Below are the band gaps of 7 crystals that contain antimony, as calculated using revTPSS in VASP 6.6.1. The crystal structures were relaxed beforehand with PBE. The mean atomic mass column comes from the formula alone and involves no calculation.

| crystal | structure | mean atomic mass (u) | band gap (eV) |
|---|---|---|---|
| B2SbAs | R3m | 55 | 0.58 |
| NaSc3HgSb4 | P-43m | 94 | 0.41 |
| B3SbP2 | Cc | 36 | 0.80 |
| GaIn3SbAs3 | R3m | 95 | 0.00 |
| AlGaSbAs | Pm | 73 | 0.16 |
| Al3SbAs2 | I-4m2 | 59 | 1.24 |
| TaSbO5 | I4mm | 55 | 1.90 |

On the whole, crystals with a higher mean atomic mass have a smaller band gap. Compare Al3SbAs2 with B2SbAs: mean atomic mass 59 u against 55 u, band gap 1.24 eV against 0.58 eV. Here the higher mean atomic mass comes with a larger band gap, contrary to the tendency. The band gap ranges from 0.00 eV for GaIn3SbAs3 to 1.90 eV for TaSbO5.